# Calculated distance to the site's neighbours and change in volume per atom of point defects in crystals that contain antimony

Using Quantum ESPRESSO 7.5, I obtained the distance to the site's neighbours and change in volume per atom of 7 point defects in crystals that contain antimony at the PBE level. These calculated values are listed in the table.

| crystal | crystal structure | defect | mean distance to neighbours (Å) | change in volume (%) |
|---|---|---|---|---|
| Al3In2Sb5 | R3m | Pb-doped, cell of 30 atoms | 2.97 | 1.4 |
| Sb | R-3m | 12.5% Ge | 2.80 | -3.3 |
| LaCuSbO | P4/nmm | 25% Ge | 2.40 | -4.5 |
| Ga5Sb2As2P | Imm2 | 20% Pb | 2.93 | 7.8 |
| Cu4SbAs | P4mm | Ge-doped, cell of 24 atoms | 2.67 | -0.3 |
| In2SbP | P3m1 | Te-doped, cell of 36 atoms | 2.93 | 0.8 |
| RuSb2 | Pnnm | 25% Sn | 2.93 | 1.0 |

I observe a general tendency for the change in volume per atom to be larger in crystals whose distance to the site's neighbours is larger, with some exceptions. This does not hold for Pb-doped Al3In2Sb5 and Ga5Sb2As2P with 20% Pb. Although Pb-doped Al3In2Sb5 has the larger distance to the site's neighbours (2.97 Å against 2.93 Å), its change in volume per atom (1.4 %) is smaller than that of Ga5Sb2As2P with 20% Pb (7.8 %). The calculated change in volume per atom is smallest for LaCuSbO with 25% Ge, with -4.5 %, and largest for Ga5Sb2As2P with 20% Pb, with 7.8 %.